For 10 crystals of space group C2/m, the transverse speed of sound, density, longitudinal speed of sound and maximum zone-centre phonon frequency without LO shift were calculated with MACE-MPA-0 using MACE 0.3.16 and are given below.

```
crystal     transverse speed of sound (km/s)  density (g/cm³)  longitudinal speed of sound (km/s)  max. phonon at Γ, no LO shift (cm⁻¹)
Na6CdSn2                               1.470            3.037                                2.91                                 172.5
Mg6ZnGeSe8                             2.921            4.518                                5.02                                 284.6
BaSrCuO3                               2.845            5.740                                5.11                                 481.1
Ti2W3Si4                               2.670            9.675                                5.64                                 382.1
HfGa4O8                                3.187            6.144                                6.02                                 749.3
W2Mo5                                  3.122           12.740                                6.22                                 249.4
Li4MgCdO4                              3.495            3.322                                6.25                                 568.4
ZrHf2SnO8                              3.338            8.650                                6.53                                 642.2
Ta6WB7                                 3.967           13.326                                6.79                                 664.3
V3IrO8                                 3.622            6.194                                7.18                                 651.2
```

The longitudinal speed of sound ranges from 2.91 km/s for Na6CdSn2 to 7.18 km/s for V3IrO8. A general tendency is observed for the transverse speed of sound and the longitudinal speed of sound to rise together. An exception is formed by Mg6ZnGeSe8 and Ti2W3Si4: Mg6ZnGeSe8 has the higher transverse speed of sound (2.921 km/s against 2.670 km/s), yet its longitudinal speed of sound is lower (5.02 km/s against 5.64 km/s).